# Calculated lattice thermal conductivity at 300 K, minimum optical phonon frequency and maximum zone-centre phonon frequency without LO shift for crystals of space group P-6m2

Here we look at 7 crystals of space group P-6m2. Their lattice thermal conductivity at 300 K, minimum optical phonon frequency and maximum zone-centre phonon frequency without LO shift were calculated with PET-OMat-S+D3(BJ) in UPET and are given in the table.

```json
[
  {"crystal": "CsZnP", "lattice thermal conductivity at 300 K (W/(m K))": 4, "min. optical phonon at Γ (cm⁻¹)": 60.4, "max. phonon at Γ, no LO shift (cm⁻¹)": 308},
  {"crystal": "LaLuO3", "lattice thermal conductivity at 300 K (W/(m K))": 9, "min. optical phonon at Γ (cm⁻¹)": 74.5, "max. phonon at Γ, no LO shift (cm⁻¹)": 619},
  {"crystal": "CsZnSb", "lattice thermal conductivity at 300 K (W/(m K))": 2, "min. optical phonon at Γ (cm⁻¹)": 55.2, "max. phonon at Γ, no LO shift (cm⁻¹)": 195},
  {"crystal": "CsZnAs", "lattice thermal conductivity at 300 K (W/(m K))": 3, "min. optical phonon at Γ (cm⁻¹)": 58.8, "max. phonon at Γ, no LO shift (cm⁻¹)": 228},
  {"crystal": "AlSe", "lattice thermal conductivity at 300 K (W/(m K))": 17, "min. optical phonon at Γ (cm⁻¹)": 22.4, "max. phonon at Γ, no LO shift (cm⁻¹)": 455},
  {"crystal": "InSe", "lattice thermal conductivity at 300 K (W/(m K))": 7, "min. optical phonon at Γ (cm⁻¹)": 19.3, "max. phonon at Γ, no LO shift (cm⁻¹)": 221},
  {"crystal": "LaScO3", "lattice thermal conductivity at 300 K (W/(m K))": 9, "min. optical phonon at Γ (cm⁻¹)": 100.0, "max. phonon at Γ, no LO shift (cm⁻¹)": 655}
]
```

As a rule of thumb for this table, the maximum zone-centre phonon frequency without LO shift is higher in crystals whose lattice thermal conductivity at 300 K is higher. The tendency does not hold everywhere. Compare AlSe and LaScO3: the lattice thermal conductivity at 300 K is 17 W/(m K) for AlSe and 9 W/(m K) for LaScO3, while the maximum zone-centre phonon frequency without LO shift is 455 cm⁻¹ for AlSe and 655 cm⁻¹ for LaScO3, so the maximum zone-centre phonon frequency without LO shift of AlSe is lower. The highest lattice thermal conductivity at 300 K belongs to AlSe (17 W/(m K)). The lowest lattice thermal conductivity at 300 K belongs to CsZnSb (2 W/(m K)).